Calculated values of the ionisation energy and minimum direct gap are presented for 11 films that contain carbon. The calculations were carried out with the unnamed plane-wave code at the r2SCAN level.

```
crystal         crystal structure              film  ionisation energy (eV)  minimum direct gap (eV)
K2PtC2(11-20)               P-3m1             5.2 Å                   1.243                      1.1
LaBC(100)                    I4mm             9.9 Å                   2.394                      1.1
SiC(100)                     C2/m            19.9 Å                   4.196                      1.0
Ga2CO(11-20)                  R3m             6.6 Å                   5.291                      0.4
KCaCO3F(11-20)              P-6m2            12.9 Å                   6.017                      4.7
KSrCO3F(11-20)              P-6m2            10.5 Å                   5.707                      4.3
CO2(100)                 P4_12_12             8.0 Å                   8.662                      5.6
Ag2CO3(001)                P2_1/m             4.9 Å                   5.914                      2.2
GeC(10-10)               wurtzite   8.4 Å, H-capped                   4.542                      3.1
Mg2C(111)            antifluorite            12.5 Å                   3.002                      1.0
Ge2SnC3(010)                 Imm2  20.0 Å, H-capped                   4.340                      1.8
```

A higher ionisation energy is, for the most part, accompanied by a larger minimum direct gap. One exception is Ga2CO(11-20) relative to K2PtC2(11-20). The ionisation energy is 5.291 eV for Ga2CO(11-20) and 1.243 eV for K2PtC2(11-20), but the minimum direct gap of Ga2CO(11-20), 0.4 eV, is smaller than the 1.1 eV of K2PtC2(11-20). The 5 crystals that contain oxygen have a mean ionisation energy of 6.318 eV, compared with 3.286 eV for the remainder.